The numbers below are calculated, not measured. They give band gaps for 10 crystals of space group Amm2 that contain tin, from r2SCAN runs in GPAW. The structures were relaxed first, with PBEsol. These calculations used them as they were. I didn't calculate the mean atomic mass. It's taken from the formula of each crystal.

```
crystal      band gap (eV)  mean atomic mass (u)
NiCu2Sn              0.000                 76.12
Ge3Sn4C              0.000                 88.09
GeSnPb6              0.000                179.32
Sc3CdAg2Sn3          0.000                 91.02
Si7Sn                0.354                 39.41
BaSn2PbO6            1.872                 67.79
SnPbO3               1.894                 74.78
HfSnPb2O6            2.811                 80.76
BaZr2SnO6            3.549                 53.45
Ca2HfSnO6            4.028                 47.34
```

Band gap and mean atomic mass tend to go opposite ways. Where the band gap is larger, the mean atomic mass is usually lower. HfSnPb2O6 and Si7Sn go against this. HfSnPb2O6 has the larger band gap of the two (2.811 eV against 0.354 eV), but its mean atomic mass is higher: 80.76 u against 39.41 u. The 5 crystals that contain oxygen have a mean band gap of 2.831 eV. The others average 0.071 eV.